Calculated maximum atomic spin moment and bulk modulus are tabulated for 8 crystals of three elements. Calculations were done with PBEsol in GPAW.

| crystal | max. spin moment of an atom (μB) | bulk modulus (GPa) |
|---|---|---|
| AlFe2W (Heusler) | 0.511 | 260.2 |
| Ti3VN4 (Pm-3m) | 0.540 | 315.6 |
| Fe2ReSi (Heusler) | 1.194 | 289.6 |
| MgNiF4 (Cmmm) | 1.709 | 114.5 |
| MnIrSb (half-Heusler) | 3.117 | 160.8 |
| NaMnAs (P4/nmm) | 3.224 | 42.0 |
| RbMnH3 (cubic perovskite) | 3.973 | 45.9 |
| MnCd2S3 (Imm2) | 4.110 | 64.0 |

Of all entries, Ti3VN4 has the highest bulk modulus (315.6 GPa) and NaMnAs the lowest (42.0 GPa). A larger maximum atomic spin moment mostly goes with a lower bulk modulus here. Against this trend, the bulk modulus of MnCd2S3 (64.0 GPa) is higher than that of NaMnAs (42.0 GPa), even though the maximum atomic spin moment of MnCd2S3 (4.110 μB) is larger than that of NaMnAs (3.224 μB). The mean bulk modulus is 78.2 GPa for the 4 crystals that contain manganese and 245.0 GPa for all others.